The table gives calculated electron affinity and ionisation energy for 18 films with (11-20) faces. The calculations were done in Quantum ESPRESSO at the PBE level.

| crystal | crystal structure | film | electron affinity (eV) | ionisation energy (eV) |
|---|---|---|---|---|
| Pb5SeS4(11-20) | R-3m | 6.4 Å | 4.24 | 4.3 |
| CaZrBi2(11-20) | R-3m | 8.6 Å | 3.82 | 3.9 |
| Zn2TeSe(11-20) | P3m1 | 4.2 Å | 3.16 | 5.8 |
| AlInO3(11-20) | R3c | 7.8 Å | 4.83 | 6.5 |
| Zn3Cd2S5(11-20) | R3m | 4.0 Å | 3.66 | 6.1 |
| Al2Ga2SbAs3(11-20) | R3m | 8.3 Å | 4.00 | 5.0 |
| SiSn(11-20) | P3m1 | 4.3 Å, H-capped | 3.25 | 5.0 |
| SnC(11-20) | wurtzite | 7.2 Å, H-capped | 2.31 | 4.8 |
| InAlN2(11-20) | R3m | 5.0 Å | 4.42 | 4.9 |
| ScAlN2(11-20) | P3m1 | 8.4 Å | 2.16 | 4.3 |
| BeCdHgTe3(11-20) | P3m1 | 4.5 Å | 3.52 | 5.4 |
| Al3Sb2As(11-20) | P3m1 | 6.4 Å | 4.89 | 5.0 |
| Li2MgGe2Sn(11-20) | R3m | 4.5 Å | 3.53 | 3.9 |
| Si2Ge(11-20) | P3m1 | 3.9 Å, H-capped | 2.94 | 5.1 |
| Y2Te2O(11-20) | P-6m2 | 4.0 Å | 3.49 | 4.2 |
| KIn2AgSe2(11-20) | P-3m1 | 4.1 Å | 3.37 | 4.3 |
| AlGaSbP(11-20) | R3m | 8.3 Å | 4.02 | 5.0 |
| Li3As(11-20) | P6/mmm | 6.8 Å | 3.29 | 4.0 |

The largest electron affinity we found belongs to Al3Sb2As(11-20), at 4.89 eV. The smallest belongs to ScAlN2(11-20), at 2.16 eV. We looked for a link between the ionisation energy and the electron affinity, but in this table there is no clear one. On average, the electron affinity is 4.30 eV for the 3 crystals that contain antimony and 3.47 eV for the rest. The ionisation energy is almost the same for Al3Sb2As(11-20) (5.0 eV) and Si2Ge(11-20) (5.1 eV), while the electron affinity differs clearly: 4.89 eV against 2.94 eV.